Mean nearest-neighbour distance and Young's modulus in a set of crystals with the rock-salt structure

The table below lists mean nearest-neighbour distance and Young's modulus for 8 crystals with the rock-salt structure, all calculated with WC in SIESTA 5.4.2.

\begin{tabular}{lrr}
\hline
crystal & mean nearest-neighbour distance (Å) & Young's modulus (GPa) \\
\hline
CsBr & 3.59 & 17.1 \\
PbTe & 3.23 & 67.4 \\
CdTe & 2.99 & 67.5 \\
HgTe & 2.98 & 65.1 \\
ZnTe & 2.82 & 84.6 \\
ScN & 2.24 & 398.1 \\
SiC & 2.03 & 493.1 \\
BN & 1.75 & 796.6 \\
\hline
\end{tabular}

Mostly, the crystals with a larger mean nearest-neighbour distance show a lower Young's modulus. PbTe goes against this: its mean nearest-neighbour distance is larger than that of HgTe (3.23 Å against 2.98 Å), yet its Young's modulus is higher, 67.4 GPa against 65.1 GPa. Of all entries, CsBr shows the largest mean nearest-neighbour distance, 3.59 Å, and BN the smallest, 1.75 Å.